The Fermi velocity, density of states near the Fermi level and formation energy of 10 crystals that contain hydrogen are tabulated below. I obtained them from calculations with PBE, carried out in SIESTA.

```
crystal,structure,mean Fermi velocity (×10⁵ m/s),DOS within 0.2 eV of the Fermi level (states/eV per atom),formation energy (eV/atom)
YHF,half-Heusler,4.327,0.422,-2.05
ScHF,half-Heusler,2.877,0.609,-1.91
InHF,half-Heusler,3.229,0.562,-0.76
LuH2,fluorite,7.228,0.193,-0.74
LaH2,fluorite,5.204,0.312,-0.70
ZrH2,fluorite,2.564,0.469,-0.66
ZrH2,I4/mmm,4.436,0.209,-0.65
TiH2,fluorite,1.901,0.583,-0.58
HfH2,fluorite,2.808,0.413,-0.55
NiH,rock salt,3.987,0.433,-0.10
```

LuH2 has the highest Fermi velocity in the table, at 7.228 ×10⁵ m/s, and TiH2 the lowest Fermi velocity, at 1.901 ×10⁵ m/s. I see a tendency for the Fermi velocity to run against the density of states near the Fermi level: where the density of states near the Fermi level is higher, the Fermi velocity is mostly lower. Not every crystal fits. Compared with ZrH2 (fluorite), ScHF has a higher density of states near the Fermi level (0.609 states/eV per atom versus 0.469 states/eV per atom) but a higher Fermi velocity (2.877 ×10⁵ m/s versus 2.564 ×10⁵ m/s). Along the series TiH2 1.901 ×10⁵ m/s, ZrH2 (fluorite) 2.564 ×10⁵ m/s, HfH2 2.808 ×10⁵ m/s, only one element changes, moving down its group, and the Fermi velocity rises at every step.